Below are the distance to the site's neighbours and substitution energy of 13 point defects in crystals that contain phosphorus. All values were calculated with PBE in the unnamed code.

| crystal | crystal structure | defect | mean distance to neighbours (Å) | substitution energy (eV) |
|---|---|---|---|---|
| GaInP2 | C2/m | Se-doped, cell of 36 atoms | 2.7878 | -0.986 |
| AlTlAsP | R3m | Cd-doped, cell of 32 atoms | 2.5650 | -0.382 |
| In2AsP | P-4m2 | S-doped, cell of 32 atoms | 2.6823 | -0.006 |
| NaSnP | P6_3mc | Bi-doped, cell of 24 atoms | 2.6955 | 0.842 |
| InTlP2 | Cm | Ge-doped, −2% biaxial strain in the (11-20) plane, cell of 36 atoms | 2.4283 | 0.889 |
| HfTiSbP | P6_3mc | C-doped, cell of 32 atoms | 2.2856 | 1.445 |
| GaInAsP | R3m | Ge-doped, cell of 28 atoms | 2.5563 | 1.559 |
| Al3AsP2 | P3m1 | Ge-doped, cell of 24 atoms | 2.4743 | 1.779 |
| Al4SbAsP2 | Pm | Sn-doped, cell of 32 atoms | 2.6211 | 2.051 |
| Nb2AsP | Imm2 | C-doped, cell of 36 atoms | 2.4253 | 2.158 |
| BP | I-4m2 | Ge-doped, +1.5% biaxial strain in the (001) plane, cell of 32 atoms | 2.2463 | 2.759 |
| In2PO5 | P-1 | N-doped, cell of 32 atoms | 1.6071 | 4.326 |
| Ca4P2O | I4/mmm | N-doped, cell of 35 atoms | 2.2661 | 4.889 |

The distance to the site's neighbours ranges from 1.6071 Å for N-doped In2PO5 to 2.7878 Å for Se-doped GaInP2. As a tendency, the distance to the site's neighbours decreases as the substitution energy increases, so crystals with a higher substitution energy mostly show a smaller distance to the site's neighbours. An exception is Sn-doped Al4SbAsP2, whose substitution energy of 2.051 eV is higher than that of Ge-doped InTlP2 (0.889 eV), while its distance to the site's neighbours, 2.6211 Å, is larger than that of Ge-doped InTlP2, 2.4283 Å.

The energies listed are for neutral defects, taking the pure elements as the source and sink of atoms.